# Table of mean nearest-neighbour distance, work function and density of states near the Fermi level for films with (11-20) faces

Below are mean nearest-neighbour distance, work function and density of states near the Fermi level of 12 films with (11-20) faces. All values were calculated with PBE in GPAW 26.7.0.

```
crystal              crystal structure                    film  mean nearest-neighbour distance (Å)  work function (eV)  DOS within 0.2 eV of the Fermi level (states/eV per atom)
Ta2V3B10(11-20)                      –  8 Å, Ta at the surface                                1.897                4.56                                                        0.3
HfNbC2(11-20)                     R-3m                   8.0 Å                                2.174                3.60                                                        0.3
AlCu(11-20)                    WC type                   7.0 Å                                2.508                4.16                                                        0.3
CaAlSi(11-20)                    P-6m2                  16.8 Å                                2.697                4.12                                                        0.4
Ti2GaAs3(11-20)                  P-6m2                   7.2 Å                                2.489                4.76                                                        0.5
TiNbAlC(11-20)                   P-6m2                   6.2 Å                                2.232                3.41                                                        0.7
TaS(11-20)                     WC type                   6.5 Å                                2.462                3.96                                                        0.7
YTe(11-20)                   NiAs type                   4.2 Å                                3.013                3.58                                                        0.8
Ta5Nb5Si3Ge2(11-20)                  –  8 Å, Ge at the surface                                2.514                4.21                                                        0.8
FePd(11-20)                       R-3m                   8.1 Å                                2.570                4.44                                                        0.9
NaSn2As2(11-20)                   R-3m                   6.1 Å                                2.735                4.37                                                        0.9
WMoC(11-20)                        R3m                   4.5 Å                                2.022                3.99                                                        1.0
```

Sorting by work function gives no clear trend in mean nearest-neighbour distance. Crystals that contain carbon (3 of them) average 3.67 eV in work function. The others average 4.24 eV.